Band gap, effective electron mass and effective hole mass for a set of crystals that contain aluminium

The table lists the band gap, effective electron mass and effective hole mass of 6 crystals that contain aluminium, calculated with PBE in ABINIT. Unlike the other columns, the mean atomic mass comes from the formula, not from the calculations.

\begin{tabular}{lrrrrr}
\hline
crystal & structure & band gap (eV) & electron mass (mₑ) & mean atomic mass (u) & hole mass (mₑ) \\
\hline
AlGa3In4N8 & Pm & 0.44 & 0.1 & 50.47 & 0.218 \\
YScAlGaN4 & P2/m & 0.72 & 0.1 & 35.82 & 0.247 \\
Al3BAs2P2 & Pmm2 & 0.69 & 0.3 & 37.94 & 0.293 \\
Al2GaBN4 & Pm & 3.22 & 0.3 & 23.82 & 0.614 \\
Al3Ga4InN8 & Cm & 1.78 & 0.2 & 36.67 & 0.661 \\
ScAlN2 & P-4m2 & 2.18 & 0.6 & 24.99 & 1.948 \\
\hline
\end{tabular}

Where the band gap is larger, the mean atomic mass tends to be lower. Al3Ga4InN8 and YScAlGaN4 go against it. Although the band gap of Al3Ga4InN8 (1.78 eV) is larger than that of YScAlGaN4 (0.72 eV), its mean atomic mass (36.67 u) is higher than the 35.82 u of YScAlGaN4. The band gap ranges from 0.44 eV for AlGa3In4N8 to 3.22 eV for Al2GaBN4. With PBE, band gaps usually come out smaller than measured.